### Crystals that contain tungsten compared by formation energy, density and volume per atom

Here we turn to 14 crystals that contain tungsten. Their formation energy, density and volume per atom, as calculated with PBE+D3(BJ) in GPAW 26.7.0, are listed in the table that follows. Only the mean atomic mass stands apart from the calculated values, because it is determined by the formula. Calculations of this type leave open whether all the crystals listed can be made, and some of them have so far existed only on paper.

\begin{tabular}{lrrrrr}
\hline
crystal & structure & formation energy (eV/atom) & density (g/cm³) & volume per atom (Å³) & mean atomic mass (u) \\
\hline
ReW3Se7S & P3m1 & -0.49 & 9.488 & 19.290 & 110 \\
Re2W2Se5S3 & P3m1 & -0.46 & 9.182 & 18.553 & 103 \\
ReW2MoSe8 & P-6m2 & -0.47 & 9.040 & 19.619 & 107 \\
W4Te3S5 & P3m1 & -0.57 & 9.006 & 19.644 & 107 \\
W3MoTe6S2 & Pm & -0.32 & 8.936 & 22.874 & 123 \\
WPF & P-6m2 & -0.37 & 8.798 & 14.710 & 78 \\
TaW2MoSe8 & P3m1 & -0.65 & 8.773 & 20.133 & 106 \\
W2Mo2Te5S3 & Pm & -0.45 & 8.188 & 21.863 & 108 \\
TaWS4 & Cm & -1.07 & 7.624 & 17.898 & 82 \\
W3SnSe2S6 & Pm & -0.55 & 7.301 & 19.341 & 85 \\
W2Sn2Se7S & Pm & -0.35 & 6.621 & 24.870 & 99 \\
WMoS4 & Pmn2\_1 & -0.81 & 6.422 & 17.583 & 68 \\
Cu2WSe2S2 & Fmm2 & -0.35 & 5.841 & 21.645 & 76 \\
WMo3S8 & Imm2 & -1.01 & 5.826 & 17.295 & 61 \\
\hline
\end{tabular}

On the whole, crystals with a higher density also tend to have a higher mean atomic mass, although the trend is not without exceptions. Looking closely, Re2W2Se5S3 and W2Mo2Te5S3 do not fit the pattern. The density is 9.182 g/cm³ for Re2W2Se5S3 and 8.188 g/cm³ for W2Mo2Te5S3, while the mean atomic mass is 103 u for Re2W2Se5S3 and 108 u for W2Mo2Te5S3, so the mean atomic mass of Re2W2Se5S3 is lower. Here W2Mo2Te5S3 is less dense than Re2W2Se5S3 in spite of its heavier atoms. The explanation is the volume per atom, 21.863 Å³ for W2Mo2Te5S3 against 18.553 Å³ for Re2W2Se5S3, since density is the mean atomic mass divided by this volume.